**Results for crystals of space group Fm-3m: mean nearest-neighbour distance, Poisson's ratio and transverse speed of sound**

We calculated the mean nearest-neighbour distance, Poisson's ratio and transverse speed of sound of 9 crystals of space group Fm-3m with PET-OMAD-S in UPET and give the results in the table.

```
crystal   mean nearest-neighbour distance (Å)  Poisson's ratio  transverse speed of sound (km/s)
LiW2O6                                  2.005            0.286                             4.064
NbVIr6                                  2.714            0.237                             3.260
CrMo3                                   2.652            0.346                             2.993
K2NaInF6                                2.282            0.276                             2.490
Pd6SnPb                                 2.832            0.336                             2.131
K2SeBr6                                 2.807            0.292                             1.343
Rb2SeBr6                                2.822            0.266                             1.287
Cs2SeBr6                                2.842            0.189                             1.247
Ba3Li                                   3.954            0.297                             0.961
```

On the whole, the transverse speed of sound falls as the mean nearest-neighbour distance rises: where the mean nearest-neighbour distance is larger, the transverse speed of sound tends to be lower. Compare NbVIr6 and K2NaInF6: the mean nearest-neighbour distance is 2.714 Å for NbVIr6 and 2.282 Å for K2NaInF6, while the transverse speed of sound is 3.260 km/s and 2.490 km/s. So here the larger mean nearest-neighbour distance goes with the higher transverse speed of sound. Taking only the 3 crystals that contain selenium, the mean transverse speed of sound comes to 1.292 km/s, against 2.650 km/s for the remaining ones.